# A computational survey of distance to the site's neighbours and substitution energy in point defects in crystals that contain phosphorus

The distance to the site's neighbours and substitution energy of 14 point defects in crystals that contain phosphorus were determined by PET-OMAD-S calculations in UPET and are presented below.

<table>
<tr><th>crystal</th><th>crystal structure</th><th>defect</th><th>mean distance to neighbours (Å)</th><th>substitution energy (eV)</th></tr>
<tr><td>TaWMoP3</td><td>P3m1</td><td>Zr-doped, cell of 24 atoms</td><td>2.561</td><td>−0.635</td></tr>
<tr><td>BaAl2P2</td><td>P6_3/mmc</td><td>Se-doped, cell of 30 atoms</td><td>2.611</td><td>−0.562</td></tr>
<tr><td>Ga2InP3</td><td>Cm</td><td>As-doped, −3.6% biaxial strain in the (11-20) plane, cell of 24 atoms</td><td>2.472</td><td>0.159</td></tr>
<tr><td>Ba3Zn3P2TeO14</td><td>P321</td><td>Ge-doped, cell of 46 atoms</td><td>1.758</td><td>4.027</td></tr>
<tr><td>In4AsP3</td><td>R3m</td><td>Ga-doped, cell of 32 atoms</td><td>2.417</td><td>−0.183</td></tr>
<tr><td>Al4AsP3</td><td>R3m</td><td>S-doped, cell of 32 atoms</td><td>2.438</td><td>−1.005</td></tr>
<tr><td>InP</td><td>zinc blende</td><td>Hg-doped, cell of 32 atoms</td><td>2.526</td><td>1.071</td></tr>
<tr><td>BaMg2P2</td><td>P-3m1</td><td>Ag-doped, cell of 30 atoms</td><td>2.666</td><td>1.466</td></tr>
<tr><td>Cd2PCl</td><td>R3m</td><td>Se-doped, +2.4% biaxial strain in the (0001) plane, cell of 28 atoms</td><td>2.667</td><td>0.214</td></tr>
<tr><td>CdGeP2</td><td>I-42d</td><td>Au-doped, cell of 32 atoms</td><td>2.406</td><td>0.366</td></tr>
<tr><td>Ga2BP3</td><td>Pm</td><td>In-doped, cell of 24 atoms</td><td>2.430</td><td>1.167</td></tr>
<tr><td>InTlP2</td><td>Cm</td><td>Si-doped, −2% biaxial strain in the (11-20) plane, cell of 36 atoms</td><td>2.306</td><td>0.126</td></tr>
<tr><td>Be3P2</td><td>Ia-3</td><td>Mg-doped, cell of 40 atoms</td><td>2.445</td><td>−0.070</td></tr>
<tr><td>Li2CuP</td><td>P6_3/mmc</td><td>Mg-doped, cell of 32 atoms</td><td>2.687</td><td>0.511</td></tr>
</table>

Of all entries, Ge-doped Ba3Zn3P2TeO14 shows the highest substitution energy, 4.027 eV, whereas the substitution energy of S-doped Al4AsP3, −1.005 eV, is the lowest. No consistent trend connects the substitution energy with the distance to the site's neighbours in the present data. Averaged over the 3 crystals that contain barium, the substitution energy is 1.644 eV. The other crystals average 0.156 eV.